Here the calculated volume per atom, density, band gap and bulk modulus are shown for 14 crystals that contain sulfur. The values come from rev-vdW-DF2 calculations carried out in Quantum ESPRESSO.

| crystal | volume per atom (Å³) | density (g/cm³) | band gap (eV) | bulk modulus (GPa) |
|---|---|---|---|---|
| WS2 (Pa-3) | 17.099 | 8.027 | 0.00 | 152.94 |
| WS2 (R3m) | 17.966 | 7.639 | 0.98 | 59.70 |
| MoSeS (P3m1) | 18.959 | 6.043 | 0.00 | 49.78 |
| TiS2 (P6_3/mmc) | 19.059 | 3.252 | 0.00 | 43.47 |
| GeS (rock salt) | 19.769 | 4.397 | 0.00 | 64.22 |
| W3Se5S (Cm) | 20.249 | 8.915 | 0.94 | 50.67 |
| TiPtSe2S2 (Cm) | 20.278 | 6.347 | 0.22 | 38.99 |
| AlSiPS (P3m1) | 21.342 | 2.297 | 0.88 | 37.12 |
| GaInS2 (Cm) | 22.150 | 4.660 | 1.29 | 32.98 |
| ZrSeS (P2/m) | 23.960 | 4.672 | 0.32 | 34.04 |
| SiS2 (Ibam) | 24.290 | 2.101 | 2.53 | 17.69 |
| AlSnPS (P3m1) | 24.444 | 3.545 | 0.72 | 32.28 |
| PbS (NiAs type) | 26.609 | 7.466 | 0.00 | 55.11 |
| Bi4Te4SO (P2/m) | 29.842 | 7.759 | 0.22 | 31.47 |

At 152.94 GPa, the bulk modulus of WS2 (Pa-3) is the highest in this set, while SiS2 has the lowest bulk modulus, 17.69 GPa. In this table, a higher bulk modulus mostly goes along with a smaller volume per atom. This does not hold for PbS and AlSiPS. Although PbS has the higher bulk modulus of the two (55.11 GPa against 37.12 GPa), its volume per atom is larger, at 26.609 Å³ against 21.342 Å³.